**Results for crystals that contain hafnium: bulk modulus and mean nearest-neighbour distance**

The following table holds results for 6 crystals that contain hafnium, namely their bulk modulus and mean nearest-neighbour distance. These were computed with PBEsol in VASP 6.6.1. Unlike the other columns, the mean atomic mass needs no calculation, since it is fixed by the formula alone.

| crystal | structure | bulk modulus (GPa) | mean nearest-neighbour distance (Å) | mean atomic mass (u) |
|---|---|---|---|---|
| HfAl | P4/mmm | 118.33 | 2.948 | 102.7 |
| HfZn2SnO6 | R3 | 184.82 | 2.000 | 52.4 |
| HfTi3 | Cu3Au type | 111.78 | 2.932 | 80.5 |
| HfSnS4 | Pc | 87.43 | 2.533 | 70.9 |
| HfNb2CN2 | I4/mmm | 308.26 | 2.204 | 67.4 |
| Hf2TaC3 | I4/mmm | 285.10 | 2.246 | 95.7 |

- Across most of the table, the crystals with a higher mean atomic mass are also the ones with a larger mean nearest-neighbour distance.
- This does not hold for Hf2TaC3 and HfTi3. Although Hf2TaC3 has the higher mean atomic mass of the two (95.7 u against 80.5 u), its mean nearest-neighbour distance is smaller, at 2.246 Å against 2.932 Å.
- Looking at the mean nearest-neighbour distance column, HfAl comes out on top with 2.948 Å and HfZn2SnO6 at the bottom with 2.000 Å.